# Computed density and formation energy for a set of crystals of three elements

The table lists the density and formation energy of 10 crystals of three elements, which I calculated with PBE+D3(BJ) in CP2K 2026.2.

| crystal | structure | density (g/cm³) | formation energy (eV/atom) |
|---|---|---|---|
| AgAuPb8 | C222 | 11.24 | 0.037 |
| InBSb2 | P-4m2 | 5.92 | 0.423 |
| GaInSe3 | R-3 | 5.87 | -0.447 |
| Sb2TeS2 | I4/mmm | 5.73 | -0.088 |
| CaMg2Bi2 | P-3m1 | 5.68 | -0.560 |
| Cu2SeS | P3m1 | 5.54 | -0.130 |
| GaIn3Se4 | Pm | 5.36 | -0.502 |
| Ga4Se3S | P3m1 | 4.75 | -0.628 |
| BaCaO2 | R-3m | 3.40 | -2.115 |
| Al3As2P | P3m1 | 3.30 | -0.475 |

The density and the formation energy tend to go together: a higher density mostly comes with a higher formation energy. One exception is CaMg2Bi2: its density is higher than that of Al3As2P (5.68 g/cm³ against 3.30 g/cm³), yet its formation energy is lower (-0.560 eV/atom against -0.475 eV/atom). Of all entries, AgAuPb8 shows the highest density, at 11.24 g/cm³, while the lowest density belongs to Al3As2P, at 3.30 g/cm³.